Computed minimum direct gap, volume per atom and density of crystals with the cubic perovskite structure that contain oxygen

We calculated minimum direct gap, volume per atom and density for 17 crystals with the cubic perovskite structure that contain oxygen. The method was r2SCAN+rVV10 and the program was VASP. The results are collected in the table below. The mean atomic mass follows from the formula alone. No calculation of the crystal is needed for it.

| crystal | minimum direct gap (eV) | mean atomic mass (u) | volume per atom (Å³) | density (g/cm³) |
|---|---|---|---|---|
| HfPbO3 | 2.90 | 86.7 | 13.9 | 10.38 |
| SnPbO3 | 3.42 | 74.8 | 13.5 | 9.21 |
| PbZrO3 | 2.84 | 69.3 | 14.3 | 8.04 |
| BaSnO3 | 2.00 | 60.8 | 14.1 | 7.17 |
| PbTiO3 | 1.92 | 60.6 | 12.0 | 8.36 |
| HfGeO3 | 2.14 | 59.8 | 13.4 | 7.44 |
| AlBiO3 | 2.39 | 56.8 | 10.5 | 9.00 |
| BaZrO3 | 3.92 | 55.3 | 14.9 | 6.18 |
| KTaO3 | 3.25 | 53.6 | 12.7 | 7.02 |
| SrSnO3 | 3.07 | 50.9 | 13.3 | 6.34 |
| RbNbO3 | 2.38 | 45.3 | 13.1 | 5.74 |
| TiSnO3 | 1.29 | 42.9 | 11.9 | 5.98 |
| LaAlO3 | 4.11 | 42.8 | 10.8 | 6.60 |
| SrGeO3 | 1.73 | 41.6 | 11.0 | 6.31 |
| TiGeO3 | 2.43 | 33.7 | 11.4 | 4.90 |
| CaGeO3 | 2.76 | 32.1 | 10.4 | 5.14 |
| ScAlO3 | 2.69 | 24.0 | 9.4 | 4.26 |

On the whole, a higher mean atomic mass goes with a larger volume per atom in this table. A few crystals may not follow this. SnPbO3 and BaZrO3 go against this tendency. SnPbO3 has the higher mean atomic mass of the two (74.8 u and 55.3 u), but its volume per atom of 13.5 Å³ is smaller than that of BaZrO3, which is 14.9 Å³. AlBiO3 and RbNbO3 also go against the tendency. With 56.8 u, the mean atomic mass of AlBiO3 is higher than the 45.3 u of RbNbO3. Its volume per atom, however, is smaller, at 10.5 Å³ compared with 13.1 Å³.